Crystals of space group I4/mmm, calculated density, elastic constant C33, band gap and Fermi velocity

This table contains 6 crystals of space group I4/mmm and their density, elastic constant C33, band gap and Fermi velocity, each calculated with PBE in SIESTA 5.4.2.

```
crystal,density (g/cm³),C33 (GPa),band gap (eV),mean Fermi velocity (×10⁵ m/s)
Sn,6.87,44,0.000,14.949
ZnCd2,8.06,90,0.000,13.490
ZrH2,5.60,152,0.000,4.436
TiH2,3.84,154,0.000,2.276
Al2Mo,5.35,205,0.000,3.023
Al3Mo,4.81,258,0.000,2.989
```

The highest elastic constant C33 in the table belongs to Al3Mo, at 258 GPa. The lowest elastic constant C33 belongs to Sn, at 44 GPa. In most cases, a higher elastic constant C33 goes with a lower Fermi velocity. The tendency does not hold for Al2Mo and TiH2. Although Al2Mo has the higher elastic constant C33, 205 GPa compared with 154 GPa, its Fermi velocity of 3.023 ×10⁵ m/s is higher than the 2.276 ×10⁵ m/s of TiH2.